Calculated minimum direct gaps of crystals that contain silicon

The minimum direct gaps of 10 crystals that contain silicon were computed at the HSEsol level with VASP. The table below gives the results. The crystal structures had been relaxed with r2SCAN before these calculations. No calculation was needed for the mean atomic mass, which followed from the formula.

```
crystal    structure  mean atomic mass (u)  minimum direct gap (eV)
Sc2Si2O7       Fd-3m                  23.5                     5.69
Mg2SiGeN4         Pc                  25.7                     5.06
ZnSiO3           R-3                  28.3                     6.09
Si3P4          P-43m                  29.7                     1.05
ZrSi2C3         P3m1                  30.6                     0.63
Si3Ge           Pmma                  39.2                     1.12
HfSi2C3       Cmc2_1                  45.1                     0.89
HfSi2C3         P3m1                  45.1                     1.22
Si6Ge5C           Cm                  45.3                     0.97
Si3Sn           P3m1                  50.7                     0.67
```

The largest minimum direct gap in the table belonged to ZnSiO3 (6.09 eV), the smallest to ZrSi2C3 (0.63 eV). In general, the minimum direct gap was smaller where the mean atomic mass was higher. Si6Ge5C (mean atomic mass 45.3 u, minimum direct gap 0.97 eV) and ZrSi2C3 (mean atomic mass 30.6 u, minimum direct gap 0.63 eV) did not fit: the crystal with the higher mean atomic mass had the larger minimum direct gap.